# Mean nearest-neighbour distance, band gap, ionisation energy and surface energy of films with (11-20) faces

We calculate the mean nearest-neighbour distance, band gap, ionisation energy and surface energy of 16 films with (11-20) faces with r2SCAN, using the unnamed code, and collect the results in the table below.

```
crystal	crystal structure	film	mean nearest-neighbour distance (Å)	band gap (eV)	ionisation energy (eV)	surface energy (J/m²)
Cd5SeS4(11-20)	R3m	8.3 Å	2.50	2.021	6.20	0.425
Al2O3(11-20)	R-3c	4.8 Å	1.80	3.701	6.96	2.163
GeSn4Te4Se(11-20)	R3m	8.7 Å	2.85	0.858	4.81	0.210
ZnHg2SeS2(11-20)	P3m1	8.3 Å	2.42	1.310	5.86	0.193
KClO3(11-20)	R3m	14.3 Å	1.75	5.707	6.64	0.176
SiC2(11-20)	P3m1	5.9 Å	1.61	0.563	5.18	1.576
Si3Ge2SnC2(11-20)	P3m1	7.2 Å	2.07	0.479	4.96	0.879
LuGaO3(11-20)	R3c	5.4 Å	1.94	3.235	6.59	1.290
Cd2PCl(11-20)	R3m	8.6 Å	2.50	1.317	5.51	0.244
AlBPN(11-20)	P3m1	11.1 Å	1.72	1.850	5.09	1.379
CuGeAsSe(11-20)	R3m	7.9 Å	2.37	0.385	5.15	0.549
GaCuO2(11-20)	R-3m	7.4 Å	1.86	0.912	4.68	1.216
Ga3InSb2As2(11-20)	P3m1	10.7 Å	2.53	0.890	4.90	0.363
LiTaO3(11-20)	R3c	5.2 Å	1.86	4.440	6.59	1.195
Y2ScAlO6(11-20)	P-6m2	7.1 Å	1.96	3.706	5.30	1.177
Ga2In3As3P2(11-20)	R3m	8.2 Å	2.47	1.469	5.30	0.593
```

Crystals with a larger band gap tend to have a higher ionisation energy as well, although the trend is not strict. GaCuO2(11-20) departs from this trend: its band gap is larger than that of CuGeAsSe(11-20) (0.912 eV against 0.385 eV), yet its ionisation energy is lower (4.68 eV against 5.15 eV). The comparison of AlBPN(11-20) with ZnHg2SeS2(11-20) yields another exception. Here AlBPN(11-20) shows the larger band gap, 1.850 eV against 1.310 eV, and nonetheless its ionisation energy is lower, 5.09 eV against 5.86 eV. KClO3(11-20) has the largest band gap in the table (5.707 eV), and CuGeAsSe(11-20) has the smallest band gap (0.385 eV).